Calculated formation energy, density and volume per atom for crystals that contain germanium

Table lists 10 crystals that contain germanium with formation energy, density and volume per atom, calculated with LDA in CP2K.

| crystal | structure | formation energy (eV/atom) | density (g/cm³) | volume per atom (Å³) |
|---|---|---|---|---|
| Si5Ge3Sn2 | R3m | 0.110 | 4.404 | 22.5 |
| HgGeF6 | P4/mmm | -1.898 | 4.530 | 17.7 |
| SiGeN2 | I-42d | -0.492 | 4.556 | 11.7 |
| Ge2SnS3 | Cm | -0.377 | 4.847 | 20.6 |
| Ge7C | P-43m | 0.313 | 5.729 | 18.9 |
| GeSb4Se4 | P-3m1 | -0.174 | 6.315 | 25.6 |
| Ge2Sb2Te5 | P3m1 | -0.083 | 6.556 | 28.9 |
| GeSb4Te7 | P-3m1 | -0.112 | 6.632 | 30.3 |
| Ge2Bi2Te3SeS | Cm | -0.122 | 6.829 | 28.6 |
| InGe2BiTe5 | P-3m1 | -0.154 | 7.082 | 28.8 |

GeSb4Te7 has the largest volume per atom in the table, 30.3 Å³. SiGeN2 has the smallest, 11.7 Å³. Crystals with a higher density mostly have a larger volume per atom as well. SiGeN2 vs Si5Ge3Sn2: the density of SiGeN2 is higher (4.556 g/cm³ vs 4.404 g/cm³), its volume per atom smaller (11.7 Å³ vs 22.5 Å³). Contrary to the trend. The density follows from two quantities, the mean atomic mass in u and the volume per atom in Å³. Their ratio times 1.6605 is the density in g/cm³. The 4 crystals that contain tellurium average 29.1 Å³ in volume per atom. The others average 19.5 Å³.